I ran PBEsol calculations in SIESTA for 12 films that contain lithium, and the table gives the resulting surface energy and work function.

| crystal | crystal structure | film | surface energy (J/m²) | work function (eV) |
|---|---|---|---|---|
| Li2AlGa2As(11-20) | P3m1 | 8.5 Å | 0.789 | 3.683 |
| LiCuPd2(110) | Heusler | 10.6 Å | 1.599 | 4.487 |
| LiTi2O4(010) | Imm2 | 4.0 Å | 0.720 | 2.498 |
| LiIn2Ru(110) | Heusler | 6.8 Å | 1.191 | 4.120 |
| Li3ZnSn(11-20) | R3m | 9.1 Å | 0.855 | 3.343 |
| LiAg2(0001) | P-3m1 | 20.6 Å | 0.943 | 3.971 |
| Li2InNi(110) | F-43m | 6.5 Å | 1.157 | 3.473 |
| LiMnPd2(110) | Heusler | 4.3 Å | 1.535 | 4.075 |
| LiTaO3(010) | Cmcm | 11.3 Å | 3.242 | 5.147 |
| Li4WO4(101) | I4/m | 11.6 Å | 0.460 | 2.773 |
| LiLaBi2(100) | P4/nmm | 6.8 Å | 1.031 | 2.833 |
| LiCoSeO(11-20) | R3m | 6.3 Å | 0.836 | 3.951 |

The lowest surface energy belonged to Li4WO4(101) (0.460 J/m²) and the highest surface energy to LiTaO3(010) (3.242 J/m²). Crystals with a higher surface energy mostly had a larger work function as well. This did not hold for LiLaBi2(100) compared with Li2AlGa2As(11-20). With a higher surface energy of 1.031 J/m² against 0.789 J/m², LiLaBi2(100) still had a smaller work function, 2.833 eV against 3.683 eV.